This entry gives density and volume per atom for 7 crystals that contain nitrogen. The values come from PBEsol+D3(BJ) calculations in the unnamed code. The mean atomic mass is not a calculated result. It follows from the formula.

| crystal | structure | density (g/cm³) | volume per atom (Å³) | mean atomic mass (u) |
|---|---|---|---|---|
| HfN | NiAs type | 14.28 | 11.2 | 96.25 |
| GaN | rock salt | 7.55 | 9.2 | 41.87 |
| GaN | zinc blende | 6.21 | 11.2 | 41.87 |
| BN | zinc blende | 3.55 | 5.8 | 12.41 |
| AlN | zinc blende | 3.30 | 10.3 | 20.49 |
| BN | Cm | 2.39 | 8.6 | 12.41 |
| BN | P6_3/mmc | 2.37 | 8.7 | 12.41 |

Density ranges from 2.37 g/cm³ for BN (P6_3/mmc) to 14.28 g/cm³ for HfN. The density follows the mean atomic mass in most cases. A higher mean atomic mass tends to mean a higher density. An example that breaks the trend is AlN, whose mean atomic mass of 20.49 u is higher than the 12.41 u of BN (zinc blende), but whose density of 3.30 g/cm³ is lower than the 3.55 g/cm³ of BN (zinc blende). AlN is less dense than BN (zinc blende) although its atoms are heavier. The reason is that they take up more room: 10.3 Å³ per atom against 5.8 Å³. The series BN (zinc blende) 3.55 g/cm³, AlN 3.30 g/cm³, GaN (zinc blende) 6.21 g/cm³ replaces one element by the next one down its group. The density goes up at some steps and down at others. The mean density is 2.77 g/cm³ over the 3 crystals that contain boron. Over the others it is 7.83 g/cm³.